**Table of Young's modulus and Poisson's ratio for crystals of space group Pm that contain arsenic**

For 10 crystals of space group Pm that contain arsenic I give here the Young's modulus and Poisson's ratio. The values come from my own calculations with SevenNet-0, run in SevenNet.

```
crystal      Young's modulus (GPa)  Poisson's ratio
Ga3InSb2As2                  45.01           0.3222
Al6Sb2AsP3                   73.22           0.3231
B6Sb2AsP3                   130.47           0.3284
In6Sb2AsP3                   41.49           0.3369
InBSbAs                      24.82           0.3143
In8As5P3                     52.88           0.3112
In4Sb2AsP                    32.15           0.3592
AlGa3SbAs3                   59.90           0.3118
TaNbAsP                     164.13           0.3400
Ga6Sb2AsP3                   59.20           0.3249
```

Knowing the Poisson's ratio of a crystal in this table tells little about its Young's modulus. In the series B6Sb2AsP3 130.47 GPa, Al6Sb2AsP3 73.22 GPa, Ga6Sb2AsP3 59.20 GPa, In6Sb2AsP3 41.49 GPa a single element is replaced by the next one down its group each time, and each replacement lowers the Young's modulus. Among the crystals that contain indium, 5 in all, the Young's modulus averages 39.27 GPa. The remaining crystals average 97.38 GPa. The highest Young's modulus in the table belongs to TaNbAsP (164.13 GPa), the lowest to InBSbAs (24.82 GPa).